**Table of defect formation energy, maximum shift of a host atom and outward shift of the neighbours for point defects in crystals that contain yttrium**

Calculations with SevenNet-0 in SevenNet 0.13.0 gave the defect formation energy, maximum shift of a host atom and outward shift of the neighbours of the 13 point defects in crystals that contain yttrium shown below.

```
crystal,crystal structure,defect,defect formation energy (eV),max. shift of a host atom (Å),mean outward shift of neighbours (Å)
Y2ZnRh,P4/mmm,"Rh-on-Zn antisite, cell of 32 atoms",-0.8,0.1,-0.06
Y2Ga8Co,P4/mmm,"Ga vacancy (site 3 of 3), cell of 32 atoms",0.7,0.3,-0.05
Y,hcp,"Y vacancy, cell of 35 atoms",0.8,0.0,-0.02
YNi5,P6/mmm,"Ni vacancy (8-fold site), cell of 35 atoms",1.4,0.1,-0.05
Y2AlGaNi8,Cmmm,"Al-on-Y antisite, cell of 36 atoms",1.5,0.3,-0.07
YPt2Si2,P4/nmm,"Si-on-Pt antisite (4-fold site), cell of 30 atoms",1.5,0.0,0.01
YB2C2,P4/mbm,"B vacancy, cell of 39 atoms",1.9,0.2,0.10
YNi2B2C,I4/mmm,"B vacancy, cell of 29 atoms",2.3,0.1,0.02
YSc2Ga2N5,R-3m,"N vacancy (next to 3 Ga and 3 Sc), cell of 29 atoms",2.5,0.2,0.15
LuYTa2O8,C2,"Lu-on-Ta antisite (site 1 of 2), cell of 24 atoms",3.5,0.3,0.22
LaYTa2O8,P2,"Y-on-Ta antisite (site 2 of 2), cell of 24 atoms",3.9,0.3,0.20
LuYF6,Fm-3m,"F vacancy, cell of 31 atoms",5.8,0.2,0.07
La3YO6,P3m1,"O vacancy (site 4 of 6), cell of 29 atoms",6.3,0.1,0.03
```

A higher defect formation energy generally goes with a larger outward shift of the neighbours. An exception is the O vacancy in La3YO6. With a higher defect formation energy than the N vacancy in YSc2Ga2N5 (6.3 eV and 2.5 eV), it has the smaller outward shift of the neighbours (0.03 Å and 0.15 Å). For the 3 entries that contain oxygen, the mean outward shift of the neighbours comes to 0.15 Å. For the rest it is 0.01 Å. The outward shift of the neighbours ranges from −0.07 Å for the Al-on-Y antisite in Y2AlGaNi8 to 0.22 Å for the Lu-on-Ta antisite in LuYTa2O8. Defect energies are given for neutral defects, with atoms exchanged with the pure elements.